## Computed work function and density of states near the Fermi level of films that contain nitrogen

For 10 films that contain nitrogen, the table gives the work function and density of states near the Fermi level calculated with PBEsol in GPAW.

```
crystal        crystal structure                    film  work function (eV)  DOS within 0.2 eV of the Fermi level (states/eV per atom)
VMoN2(10-10)               P-3m1                   9.6 Å                 4.5                                                       0.48
Ta3NbN4(100)                Imm2                   5.9 Å                 4.4                                                       0.60
TaVN2(100)                  Imm2                   8.5 Å                 4.3                                                       0.65
TiMoN2(11-20)              P-6m2                   7.2 Å                 4.1                                                       0.77
ZrN(10-10)                     –  11 Å, N at the surface                 4.0                                                       0.37
Ti4CN3(010)                 C2/m                   4.5 Å                 3.6                                                       0.42
Hf3C2N(001)                    –  14 Å, C at the surface                 3.3                                                       0.16
TiNb2CN2(010)               Imm2                   6.5 Å                 3.1                                                       0.38
Zr2HfCN2(010)               Imm2                   6.9 Å                 2.6                                                       0.30
Hf2NbN3(001)                Cmcm                   8.9 Å                 2.5                                                       0.39
```

With 4.5 eV, VMoN2(10-10) has the largest work function listed, while Hf2NbN3(001) has the smallest at 2.5 eV. As a rule, a higher density of states near the Fermi level goes with a larger work function in this table, though not in every case. Compared with VMoN2(10-10), TiMoN2(11-20) has the higher density of states near the Fermi level (0.77 states/eV per atom against 0.48 states/eV per atom), yet its work function, at 4.1 eV against 4.5 eV, is smaller. Of the crystals in the table, 3 contain hafnium. Their mean work function is 2.8 eV, while the remaining ones average 4.0 eV.